### Crystals of space group P-43m: longitudinal speed of sound, transverse speed of sound and static permittivity

Values of longitudinal speed of sound, transverse speed of sound and static permittivity were computed with PBE in VASP for 12 crystals of space group P-43m. They are listed below.

| crystal | longitudinal speed of sound (km/s) | transverse speed of sound (km/s) | static relative permittivity |
|---|---|---|---|
| GeC7 | 12.755 | 8.3 | 7.23 |
| Si3GeC4 | 10.569 | 6.7 | 10.63 |
| Si3SnC4 | 9.294 | 5.8 | 11.62 |
| Al3GaP4 | 7.293 | 4.2 | 11.03 |
| Al4AsP3 | 7.223 | 4.1 | 10.68 |
| Al3InP4 | 6.657 | 3.8 | 11.24 |
| Al4As3P | 6.185 | 3.5 | 11.26 |
| Zn3BeS4 | 5.856 | 3.2 | 8.93 |
| Hf3TiO8 | 5.694 | 2.4 | 31.52 |
| Na3Li4AgS4 | 4.758 | 2.3 | 10.18 |
| Y2Mg3As4 | 4.460 | 2.1 | 12.04 |
| LiAg3Cl4 | 2.970 | 1.1 | 6.78 |

The highest static permittivity in the table is that of Hf3TiO8, 31.52, and the lowest is that of LiAg3Cl4, 6.78. No clear relation between the longitudinal speed of sound and the static permittivity can be seen in this table.